The table lists formation energy and volume per atom for 16 crystals that contain oxygen, calculated with MACE-MPA-0 in MACE. Mean atomic masses are taken from the formulas, not from the calculations.

| crystal | structure | formation energy (eV/atom) | volume per atom (Å³) | mean atomic mass (u) |
|---|---|---|---|---|
| Ba3Tl2O6 | I4/mmm | -1.87 | 19.176 | 83 |
| CsInO2 | P6_3/mmc | -1.53 | 17.635 | 70 |
| ZrSeO | I-4m2 | -1.73 | 20.957 | 62 |
| Hf2GeO6 | Immm | -2.80 | 10.345 | 58 |
| Hf2ZnCuO6 | R3 | -2.53 | 11.831 | 58 |
| GdGaO3 | cubic perovskite | -2.61 | 11.469 | 55 |
| LaLuSc2O6 | P4/mmm | -3.28 | 13.104 | 50 |
| Zn2CdO3 | C2 | -1.41 | 13.788 | 49 |
| SrRuO3 | Pnma | -1.93 | 12.544 | 47 |
| Sr7CaZr8O24 | Pm-3m | -3.34 | 14.732 | 44 |
| Sr2TiSnO6 | P4/mbm | -2.83 | 12.920 | 44 |
| TiNbO4 | I-4m2 | -2.90 | 12.508 | 34 |
| Ti3Zn2O8 | R-3m | -2.63 | 11.649 | 31 |
| Ti3GeO8 | R3m | -2.81 | 23.963 | 29 |
| Si3GeO8 | P312 | -2.67 | 16.759 | 24 |
| AlNO4 | P2_1 | -1.12 | 11.672 | 17 |

Ti3GeO8 has the largest volume per atom in the table (23.963 Å³), Hf2GeO6 the smallest (10.345 Å³). For these crystals, volume per atom and mean atomic mass are not related in any evident way.